**Crystals of three elements: formation energy, mean nearest-neighbour distance and density**

Calculations with PBEsol in VASP 6.6.1 gave formation energy, mean nearest-neighbour distance and density for 11 crystals of three elements, as tabulated below.

```
crystal           formation energy (eV/atom)  mean nearest-neighbour distance (Å)  density (g/cm³)
Si21Ge2Sn (Cm)                         0.039                                2.360             2.85
Ta3WC2 (P3m1)                         −0.521                                2.156            15.64
La4Sn2Pb (I-42d)                      −0.743                                3.226             7.28
Na3InSe2 (Pmmm)                       −0.575                                2.756             3.06
Pt4TeSe7 (Cm)                         −0.405                                2.528             9.87
Co4Se5S3 (R3)                         −0.412                                2.297             6.86
LaAlS3 (I-4m2)                        −1.482                                2.508             3.43
GaCu6Pb (Pmm2)                         0.057                                2.545            10.10
Si14GeC (P-42m)                        0.076                                2.223             2.65
HfW3N4 (C2/m)                         −0.725                                2.182            15.82
Ta6AsP5 (P-62m)                       −0.860                                2.514            11.62
```

Of all entries, La4Sn2Pb shows the largest mean nearest-neighbour distance and Ta3WC2 the smallest: 3.226 Å against 2.156 Å. The data show no consistent pattern between density and mean nearest-neighbour distance.